This table brings together the mean nearest-neighbour distance, minimum optical phonon frequency and elastic constant C11 of 7 crystals that contain calcium. The numbers come from calculations with PET-OMat-S in UPET 0.3.1.

| crystal | mean nearest-neighbour distance (Å) | min. optical phonon at Γ (cm⁻¹) | C11 (GPa) |
|---|---|---|---|
| SrCaRu2O6 (Fm-3m) | 2.135 | −233.8 | 242.61 |
| Ca2NiMoO6 (Fm-3m) | 2.088 | −211.5 | 242.50 |
| CaFeCoBi2 (I-4m2) | 2.827 | 55.9 | 72.10 |
| CaPd2 (cubic Laves) | 2.894 | 64.4 | 123.13 |
| Ca2ZnP2 (I4/mmm) | 2.480 | 65.7 | 78.23 |
| CaLiGaP2 (I-4m2) | 2.602 | 77.0 | 134.06 |
| Ca2PH (P3m1) | 2.534 | 145.1 | 58.25 |

Sorting the table by elastic constant C11 shows that the minimum optical phonon frequency mostly goes the other way, so a higher elastic constant C11 tends to go with a lower minimum optical phonon frequency. An exception to this trend shows up with CaLiGaP2 and CaFeCoBi2. Although CaLiGaP2 has the higher elastic constant C11 of the two (134.06 GPa against 72.10 GPa), its minimum optical phonon frequency is higher, at 77.0 cm⁻¹ against 55.9 cm⁻¹. The elastic constant C11 spans from 58.25 GPa for Ca2PH up to 242.61 GPa for SrCaRu2O6. In the phonon table, a negative frequency stands for an imaginary one. It means the structure is not stable in this form. Whether all of these crystals can be made is not something calculations of this kind can answer. Some exist only on paper.